For 12 films that contain niobium, we collect here the mean nearest-neighbour distance and surface energy as calculated with MACE-MPA-0+D3(BJ) using MACE 0.3.16.

```
crystal           crystal structure    film  mean nearest-neighbour distance (Å)  surface energy (J/m²)
NbAlO4(010)                    Pnc2   6.9 Å                               1.8403                    1.9
MgTaNbO6(100)                P4_2nm   7.2 Å                               1.9316                    1.2
NbAlFe2(110)                Heusler   6.3 Å                               2.4919                    2.7
NbN(110)                     I4_1md   6.1 Å                               2.1587                    3.4
NbFeSb(110)            half-Heusler  16.8 Å                               2.5025                    2.3
TaNbP2(010)                      Pc  14.1 Å                               2.4584                    2.8
NbVO5(010)                       Cm   5.5 Å                               1.7613                    0.6
Li2NbSbO6(11-20)                R-3   7.7 Å                               1.9224                    1.4
LiNbO2(11-20)              P6_3/mmc   4.3 Å                               1.9799                    2.0
Sc2TaNbO8(001)                 Immm   6.8 Å                               1.9857                    0.7
NbP(110)                     I4_1md   5.9 Å                               2.4483                    2.7
NbSi2BiO8(100)                I-4m2   3.4 Å                               1.7339                    0.9
```

Broadly, crystals with a higher surface energy also tend to have a larger mean nearest-neighbour distance. NbAlO4(010) does not fit this tendency: its surface energy is higher than that of Sc2TaNbO8(001) (1.9 J/m² against 0.7 J/m²), yet its mean nearest-neighbour distance is smaller (1.8403 Å against 1.9857 Å). The highest surface energy in the table belongs to NbN(110) (3.4 J/m²), and the lowest to NbVO5(010) (0.6 J/m²).